The following values are calculated, not measured: mean nearest-neighbour distance and minimum direct gap for 18 crystals that contain lead, obtained with LAK in VASP. The mean atomic mass follows from the formula alone and was not calculated.

| crystal | structure | mean atomic mass (u) | mean nearest-neighbour distance (Å) | minimum direct gap (eV) |
|---|---|---|---|---|
| BaPbO3 | I4/mcm | 78.51 | 2.3171 | 0.238 |
| SrPbO3 | I4/mcm | 68.56 | 2.2715 | 0.474 |
| TiPbSe3 | P4mm | 98.40 | 2.5531 | 0.559 |
| Pb2SeS | P4/mmm | 131.36 | 3.0972 | 1.065 |
| Pb2SeS | Pmmm | 131.36 | 3.0617 | 1.098 |
| PbSe | rock salt | 143.09 | 3.1537 | 1.160 |
| SrPbPBr | Pmm2 | 101.42 | 2.8557 | 1.301 |
| CdPb5Te6 | C2/m | 159.50 | 3.2415 | 1.350 |
| SnPbBi2O6 | Pmm2 | 83.99 | 2.1574 | 1.450 |
| CsPbI3 | cubic perovskite | 144.16 | 3.4724 | 2.003 |
| HfTiPb2O6 | P4/mmm | 73.68 | 2.1614 | 2.201 |
| BaTi2PbO6 | P4/mmm | 53.63 | 2.1582 | 2.409 |
| SnPbO3 | Amm2 | 74.78 | 2.1148 | 3.158 |
| SrHf2PbO6 | P-6m2 | 74.78 | 2.2404 | 3.247 |
| PbZrO3 | P4mm | 69.28 | 2.1401 | 3.254 |
| HfTiPb2O6 | Amm2 | 73.68 | 2.0321 | 3.278 |
| TaPbSbO6 | F-43m | 67.32 | 2.0707 | 3.611 |
| BaZr2PbO6 | Pmm2 | 62.30 | 2.1968 | 4.167 |

Crystals with a larger mean nearest-neighbour distance tend to have a higher mean atomic mass as well, although the trend is not strict. Compare SrPbO3 with SnPbBi2O6. The mean nearest-neighbour distance is 2.2715 Å for SrPbO3 and 2.1574 Å for SnPbBi2O6, so it is larger for SrPbO3, yet the mean atomic mass of SrPbO3, 68.56 u, is lower than the 83.99 u of SnPbBi2O6. Of the crystals listed, CsPbI3 has the largest mean nearest-neighbour distance, at 3.4724 Å, while HfTiPb2O6 (Amm2) has the smallest, at 2.0321 Å.